**Computed net spin moments per atom for crystals of space group P-3m1**

For 13 crystals of space group P-3m1, the net spin moments per atom were calculated in VASP with SCAN, and the table collects the results. All structures had first been relaxed with PBEsol. Unlike the other columns, the mean atomic mass was fixed by the formula alone.

<table>
<tr><th>crystal</th><th>mean atomic mass (u)</th><th>net moment per atom (μB)</th></tr>
<tr><td>CoNi5O6</td><td>37.4</td><td>0.083</td></tr>
<tr><td>VPtTe4</td><td>126.1</td><td>0.288</td></tr>
<tr><td>CrPtTe4</td><td>126.2</td><td>0.463</td></tr>
<tr><td>CoIr</td><td>125.6</td><td>0.970</td></tr>
<tr><td>Li2MnO2</td><td>20.2</td><td>1.000</td></tr>
<tr><td>Mn4Sn2CN</td><td>60.4</td><td>1.161</td></tr>
<tr><td>VCrBi2</td><td>130.2</td><td>1.250</td></tr>
<tr><td>Co3Cu</td><td>60.1</td><td>1.308</td></tr>
<tr><td>MnCr2As3</td><td>63.9</td><td>1.470</td></tr>
<tr><td>Fe3Co6Si2Ge</td><td>54.2</td><td>1.502</td></tr>
<tr><td>Fe2N</td><td>41.9</td><td>1.570</td></tr>
<tr><td>Gd2SeO2</td><td>85.1</td><td>2.800</td></tr>
<tr><td>Gd2O3</td><td>72.5</td><td>2.800</td></tr>
</table>

The mean atomic mass and the net spin moment per atom did not appear to be related in any clear way here.